**Results for films with (100) faces: ionisation energy and minimum direct gap**

With VASP 6.6.1, the ionisation energy and minimum direct gap were computed at the PBE level for 12 films with (100) faces, which are collected in the following table.

| crystal | crystal structure | film | ionisation energy (eV) | minimum direct gap (eV) |
|---|---|---|---|---|
| K4I2O(100) | I4/mmm | 5.4 Å | 3.10 | 1.366 |
| SiGe(100) | Pnma | 19.6 Å, H-capped | 4.30 | 0.386 |
| SiSn(100) | Pmma | 6.3 Å, H-capped | 4.71 | 1.385 |
| AlGa2SbAs2(100) | I-4m2 | 8.4 Å | 4.77 | 0.788 |
| In3SbAs2(100) | Imm2 | 8.9 Å | 4.79 | 0.752 |
| LaLuO3(100) | Pnma | 6.0 Å | 5.18 | 3.013 |
| Na4AgCl5(100) | Immm | 8.0 Å | 5.64 | 2.684 |
| ZnCd2Se3(100) | I-4m2 | 8.5 Å | 5.67 | 1.415 |
| MgH2(100) | rutile | 13.5 Å | 6.11 | 3.670 |
| AlGaO3(100) | C2/m | 15.7 Å | 6.90 | 2.665 |
| ZrHfO4(100) | P2_1 | 5.1 Å | 7.33 | 3.538 |
| TiO2(100) | rutile | 7.0 Å | 7.76 | 2.037 |

The minimum direct gap ranges from 0.386 eV for SiGe(100) to 3.670 eV for MgH2(100). In general, a higher ionisation energy goes with a larger minimum direct gap in this table, although the relation does not hold for every pair. One deviation is found for TiO2(100) and LaLuO3(100). The ionisation energy is 7.76 eV for TiO2(100) and 5.18 eV for LaLuO3(100), while the minimum direct gap is 2.037 eV and 3.013 eV, so the minimum direct gap of TiO2(100) is smaller despite its higher ionisation energy.